Table: mean nearest-neighbour distance, band gap, maximum zone-centre phonon frequency without LO shift and bulk modulus for crystals that contain nitrogen

All values below come from PBEsol calculations in VASP 6.6.1 and give the mean nearest-neighbour distance, band gap, maximum zone-centre phonon frequency without LO shift and bulk modulus of 8 crystals that contain nitrogen.

| crystal | structure | mean nearest-neighbour distance (Å) | band gap (eV) | max. phonon at Γ, no LO shift (cm⁻¹) | bulk modulus (GPa) |
|---|---|---|---|---|---|
| TiNb2CN2 | I4/mmm | 2.1223 | 0.00 | 721.4 | 295 |
| HfWCN | P4/mmm | 2.1938 | 0.00 | 604.4 | 320 |
| ScInN2 | Pmma | 2.1281 | 0.98 | 587.8 | 157 |
| Ga2InN3 | I4/mmm | 2.0804 | 0.25 | 634.5 | 201 |
| YSc2InN4 | I4/mmm | 2.3028 | 0.60 | 537.8 | 189 |
| AlGa2As2N | Imm2 | 2.2146 | 0.00 | 485.4 | 93 |
| YSc2N3 | P4/mmm | 2.2492 | 0.00 | 605.5 | 191 |
| ScAl2GaN4 | R3m | 2.0836 | 1.27 | 746.3 | 239 |

Of all entries, AlGa2As2N shows the lowest maximum zone-centre phonon frequency without LO shift, 485.4 cm⁻¹, and ScAl2GaN4 the highest maximum zone-centre phonon frequency without LO shift, 746.3 cm⁻¹. A higher maximum zone-centre phonon frequency without LO shift mostly comes with a smaller mean nearest-neighbour distance. Not every pair follows the rule. The maximum zone-centre phonon frequency without LO shift of YSc2N3 is higher than that of ScInN2, 605.5 cm⁻¹ against 587.8 cm⁻¹, yet its mean nearest-neighbour distance, 2.2492 Å, is larger than that of ScInN2, 2.1281 Å.